In the following table, 14 crystals of space group R3m that contain phosphorus are compared by their elastic constant C11, elastic constant C13 and mean nearest-neighbour distance. These values come from calculations with PET-OMAD-S in UPET.

```
crystal      C11 (GPa)  C13 (GPa)  mean nearest-neighbour distance (Å)
Ga3InBi3P        72.06         30                               2.5616
CdPbSbP          47.04         34                               2.6409
CdSnSbP          48.91         35                               2.6203
Be2Pb2As3P      101.30         35                               2.3815
GaIn3As2P2      104.82         35                               2.5087
In8As4P3N       103.47         36                               2.4544
CdGeSbP          38.37         37                               2.5237
InBSbP          134.45         38                               2.1820
MgGeSbP          22.03         38                               2.5190
Al4Ga3As2P5     141.50         40                               2.3777
Al8SbAsP6       130.05         42                               2.3869
Al8AsP7         145.33         44                               2.3724
CdSiSbP          28.97         47                               2.4624
AlBP2           174.33         55                               2.0742
```

In most cases, a crystal with a higher elastic constant C13 has a smaller mean nearest-neighbour distance. An exception is MgGeSbP: its elastic constant C13 is higher than that of Be2Pb2As3P (38 GPa against 35 GPa), yet its mean nearest-neighbour distance is larger (2.5190 Å against 2.3815 Å).

Taking only the 4 crystals that contain aluminium, the mean elastic constant C13 comes out as 45 GPa, compared with 36 GPa for the remaining ones. The highest elastic constant C13 is found for AlBP2 and the lowest for Ga3InBi3P, with values of 55 GPa and 30 GPa. The series CdSiSbP 47 GPa, CdGeSbP 37 GPa, CdSnSbP 35 GPa, CdPbSbP 34 GPa changes only one element, which moves down a group of the periodic table. The elastic constant C13 decreases at each step.